## A table of work function and surface energy for films with (100) faces that contain phosphorus

Using r2SCAN in GPAW 26.7.0, we obtained the work function and surface energy of 18 films with (100) faces that contain phosphorus. The table shows them.

```
crystal,crystal structure,film,work function (eV),surface energy (J/m²)
In3AsP2(100),I4/mmm,3.9 Å,4.665,0.503
CrP2(100),C2/m,14.1 Å,4.656,1.500
NbP2(100),C2/m,15.4 Å,3.698,2.302
SrSnP(100),P4/nmm,8.6 Å,3.289,0.753
NiSi2P3(100),Imm2,3.5 Å,5.356,0.820
P3N5(100),Imm2,6.5 Å,6.764,3.780
K2PbPCl(100),Cmmm,6.5 Å,2.471,0.062
ZrCuSiP(100),P4/nmm,5.3 Å,4.719,2.026
ZrNiP2(100),P4/nmm,7.2 Å,4.586,1.666
PdP2(100),C2/c,11.8 Å,5.203,1.127
TaAsP(100),C2/m,12.0 Å,4.786,1.670
LuCoCuP2(100),I-4m2,5.6 Å,4.341,1.593
NbAsP(100),C2/m,4.0 Å,4.332,1.923
GaRu2P(100),P2_1,14.1 Å,4.625,2.138
SrPd2P2(100),I4/mmm,4.2 Å,3.473,0.853
CoP(100),Pnma,12.5 Å,5.191,2.110
Al4InSb4P(100),I-4,4.8 Å,4.976,0.985
B3P2N(100),Imm2,4.5 Å,5.821,1.518
```

For work function, P3N5(100) stands at the top with 6.764 eV. K2PbPCl(100) stands at the bottom with 2.471 eV. We find no clear link between work function and surface energy in these crystals. In3AsP2(100) and ZrCuSiP(100) nearly match in work function: 4.665 eV against 4.719 eV. In surface energy they do not: 0.503 J/m² against 2.026 J/m².